### Effective electron mass, formation energy, mean nearest-neighbour distance and band gap for a set of crystals that contain oxygen

The table below lists the effective electron mass, formation energy, mean nearest-neighbour distance and band gap of 18 crystals that contain oxygen, all calculated with r2SCAN+rVV10 in the unnamed plane-wave code.

\begin{tabular}{lrrrrr}
\hline
crystal & structure & electron mass (mₑ) & formation energy (eV/atom) & mean nearest-neighbour distance (Å) & band gap (eV) \\
\hline
Cu2Bi2SeSO2 & P4mm & 0.26 & -0.802 & 2.35 & 0.721 \\
Ge3N2O3 & Cmcm & 0.24 & -0.968 & 1.88 & 2.490 \\
KPb2BiO6 & I-42m & 2.27 & -1.175 & 2.24 & 1.229 \\
ZnSnO2 & P4mm & 0.50 & -1.283 & 2.04 & 1.763 \\
ZnSO4 & F-43m & 0.52 & -1.491 & 1.54 & 5.235 \\
ZnMoO4 & C2/c & 3.97 & -1.979 & 1.83 & 2.962 \\
SrMnTeO6 & P312 & 1.03 & -2.109 & 1.97 & 2.289 \\
YBiSeO2 & Cmcm & 0.57 & -2.268 & 2.46 & 1.943 \\
Li2Nb2ZnO7 & I4/mmm & 0.77 & -2.367 & 2.01 & 1.798 \\
HfSiSn2O8 & P2 & 0.34 & -2.573 & 1.89 & 3.280 \\
Ca2NbBiO6 & Amm2 & 0.79 & -2.576 & 2.00 & 3.274 \\
ZrTi2Pb3O9 & P-3m1 & 0.69 & -2.644 & 2.09 & 2.436 \\
Mg2TaAlO6 & Fm-3m & 0.34 & -2.750 & 2.01 & 2.437 \\
La2MnCdO6 & R-3 & 1.46 & -2.849 & 2.03 & 2.588 \\
Hf2SiSnO8 & Cmm2 & 0.64 & -3.024 & 1.91 & 3.622 \\
Mg2ZrTiO6 & I4/m & 0.96 & -3.027 & 2.01 & 3.139 \\
MgSiO3 & P2\_1/c & 0.43 & -3.117 & 1.69 & 5.616 \\
KLaTi2O6 & I-42m & 1.12 & -3.382 & 2.08 & 2.350 \\
\hline
\end{tabular}

Broadly speaking, the mean nearest-neighbour distance falls as the band gap rises, though there are some exceptions. One exception concerns La2MnCdO6 and SrMnTeO6. The band gap is larger for La2MnCdO6 (2.588 eV) than for SrMnTeO6 (2.289 eV), while the mean nearest-neighbour distance of La2MnCdO6, at 2.03 Å, is larger than that of SrMnTeO6, at 1.97 Å. Likewise, Ca2NbBiO6 has a larger band gap than Ge3N2O3 (3.274 eV and 2.490 eV respectively), but the mean nearest-neighbour distance of Ca2NbBiO6 is larger, with 2.00 Å against 1.88 Å. The mean nearest-neighbour distance is largest for YBiSeO2, at 2.46 Å, and smallest for ZnSO4, at 1.54 Å.